# Mean nearest-neighbour distance, formation energy and density of crystals of three elements

For 7 crystals of three elements, the mean nearest-neighbour distance, formation energy and density were calculated with LDA using SIESTA. The results are given in the table.

```
crystal   structure  mean nearest-neighbour distance (Å)  formation energy (eV/atom)  density (g/cm³)
Zr2Hf2N3        R3m                                 2.23                       -2.07             10.6
Ni6MoSn      P2_1/m                                 2.46                       -0.16             10.1
Pb4As2O      I4/mmm                                 2.63                       -0.25              9.4
W2MoSi6      I4/mmm                                 2.58                       -0.49              8.8
HgPbS2         P3m1                                 2.60                       -0.31              6.7
GaAlAs2        R-3m                                 2.63                       -0.16              5.6
Si2SnO6        C222                                 1.65                       -2.51              3.2
```

With some exceptions, the crystals with a higher formation energy are also those with a larger mean nearest-neighbour distance. Although the formation energy of Ni6MoSn (-0.16 eV/atom) is higher than that of HgPbS2 (-0.31 eV/atom), the mean nearest-neighbour distance of Ni6MoSn (2.46 Å) is smaller than that of HgPbS2 (2.60 Å).